# Crystals that contain oxygen, calculated refractive index at 193 nm, onset of strong absorption and median optical transition energy

The table below lists the refractive index at 193 nm, onset of strong absorption and median optical transition energy of 10 crystals that contain oxygen, calculated with PBEsol (shifted to the HSE06 gap) in VASP 6.6.1. The column for mean atomic mass came from the formula alone, not from the calculations. Whether all of these crystals can actually be made was not shown by the calculations, and some exist only on paper.

```
crystal            structure  mean atomic mass (u)  refractive index at 193 nm  onset of absorption above 10 per μm (eV)  median optical transition energy (eV)
ZrMo2O8                 C2/m                 37.37                        1.93                                      4.53                                   7.75
ZrWMoO8                   Cm                 45.36                        2.05                                      4.61                                   7.99
ZrW2O8                  C2/m                 53.35                        2.34                                      4.90                                   8.38
LaAl2BiO6              P-3m1                 49.78                        2.53                                      5.07                                   9.16
LaGaO3      cubic perovskite                 51.33                        2.98                                      5.62                                   9.56
LaLu4Y3O12                Pm                 64.87                        2.66                                      6.68                                  10.51
LuYO3                   Pnma                 62.37                        2.60                                      6.96                                  10.54
LaScAl2O6              P-3m1                 33.38                        2.65                                      5.64                                  10.63
LaLuO3                  Pnma                 72.38                        2.61                                      6.81                                  10.75
LaLuAl2O6              P-3m1                 46.38                        2.40                                      6.16                                  11.65
```

Of the crystals in the table, LuYO3 had the highest onset of strong absorption (6.96 eV) and ZrMo2O8 the lowest onset of strong absorption (4.53 eV). There was a general trend in the table for the onset of strong absorption to be higher when the median optical transition energy was higher.

Comparing LaLuAl2O6 with LuYO3 gave an exception. LaLuAl2O6 had a higher median optical transition energy, 11.65 eV against 10.54 eV, and still an onset of strong absorption that was lower, 6.16 eV against 6.96 eV. The mean onset of strong absorption was 6.65 eV among the 4 crystals that contain lutetium and 5.06 eV among the rest. LaScAl2O6 and LaLuO3 had nearly the same median optical transition energy (10.63 eV and 10.75 eV) but clearly different onsets of strong absorption (5.64 eV and 6.81 eV).